Here are the ionisation energy and band gap I calculated for 11 films that contain oxygen, using PBE as implemented in Quantum ESPRESSO.

```json
[
  {"crystal": "Y2O3(0001)", "crystal structure": "R-3c", "film": "5.1 Å", "ionisation energy (eV)": 3.36, "band gap (eV)": 2.003},
  {"crystal": "LaAgO2(11-20)", "crystal structure": "R-3m", "film": "3.8 Å", "ionisation energy (eV)": 4.74, "band gap (eV)": 2.745},
  {"crystal": "ZrO2(001)", "crystal structure": "P4_2/mnm", "film": "8.2 Å", "ionisation energy (eV)": 5.18, "band gap (eV)": 2.987},
  {"crystal": "MgZn2O3(110)", "crystal structure": "–", "film": "10 Å, Mg at the surface", "ionisation energy (eV)": 5.22, "band gap (eV)": 1.435},
  {"crystal": "YNbO4(110)", "crystal structure": "C2/c", "film": "14.4 Å", "ionisation energy (eV)": 5.50, "band gap (eV)": 3.567},
  {"crystal": "ScGaIn2O6(11-20)", "crystal structure": "P-6m2", "film": "5.1 Å", "ionisation energy (eV)": 5.75, "band gap (eV)": 1.571},
  {"crystal": "V2Tl4O7(10-10)", "crystal structure": "P-3m1", "film": "15.8 Å", "ionisation energy (eV)": 5.76, "band gap (eV)": 2.716},
  {"crystal": "CrO2(001)", "crystal structure": "P4_2/mnm", "film": "5.8 Å", "ionisation energy (eV)": 6.35, "band gap (eV)": 0.652},
  {"crystal": "NbMnO4(100)", "crystal structure": "I-4m2", "film": "3.9 Å", "ionisation energy (eV)": 6.62, "band gap (eV)": 1.094},
  {"crystal": "PbCO3(010)", "crystal structure": "Pnma", "film": "10.5 Å", "ionisation energy (eV)": 6.72, "band gap (eV)": 3.444},
  {"crystal": "TiO2(001)", "crystal structure": "C2/m", "film": "12.7 Å", "ionisation energy (eV)": 6.92, "band gap (eV)": 2.534}
]
```

No crystal in the table has an ionisation energy above that of TiO2(001), which is 6.92 eV, or below that of Y2O3(0001), which is 3.36 eV. I looked for a link between the band gap and the ionisation energy, but within this table there is none that stands out.